# Maximum atomic spin moment, maximum shift of a host atom and gap between filled and empty levels computed for point defects in crystals that contain tantalum

Using the unnamed code at the r2SCAN level, we obtain the maximum atomic spin moment, maximum shift of a host atom and gap between filled and empty levels for 6 point defects in crystals that contain tantalum. The table below summarizes them.

```json
[
  {"crystal": "TaRuSb", "crystal structure": "half-Heusler", "defect": "Ru-on-Sb antisite, cell of 24 atoms", "max. spin moment of an atom (μB)": 0.56, "max. shift of a host atom (Å)": 0.062, "gap between filled and empty levels (eV)": 0.0},
  {"crystal": "TaCu3Se4", "crystal structure": "P-43m", "defect": "Cu-on-Ta antisite, cell of 32 atoms", "max. spin moment of an atom (μB)": 0.25, "max. shift of a host atom (Å)": 0.063, "gap between filled and empty levels (eV)": 0.0},
  {"crystal": "TaAlO4", "crystal structure": "Pbcn", "defect": "Al vacancy, cell of 47 atoms", "max. spin moment of an atom (μB)": 0.43, "max. shift of a host atom (Å)": 0.219, "gap between filled and empty levels (eV)": 0.0},
  {"crystal": "NaLiTaNbO6", "crystal structure": "R3", "defect": "Nb-on-Na antisite, cell of 40 atoms", "max. spin moment of an atom (μB)": 0.88, "max. shift of a host atom (Å)": 0.233, "gap between filled and empty levels (eV)": 0.4},
  {"crystal": "Ba2LaTaO6", "crystal structure": "Pmm2", "defect": "La-on-Ba antisite, cell of 30 atoms", "max. spin moment of an atom (μB)": 0.06, "max. shift of a host atom (Å)": 0.730, "gap between filled and empty levels (eV)": 0.5},
  {"crystal": "ScZrTaO6", "crystal structure": "P4_2nm", "defect": "Ta vacancy, cell of 35 atoms", "max. spin moment of an atom (μB)": 1.11, "max. shift of a host atom (Å)": 0.842, "gap between filled and empty levels (eV)": 0.8}
]
```

Among these crystals, the Ta vacancy in ScZrTaO6 has the largest maximum shift of a host atom, 0.842 Å, and the Ru-on-Sb antisite in TaRuSb the smallest, 0.062 Å. The table shows a general tendency for the maximum shift of a host atom to rise as the gap between filled and empty levels rises.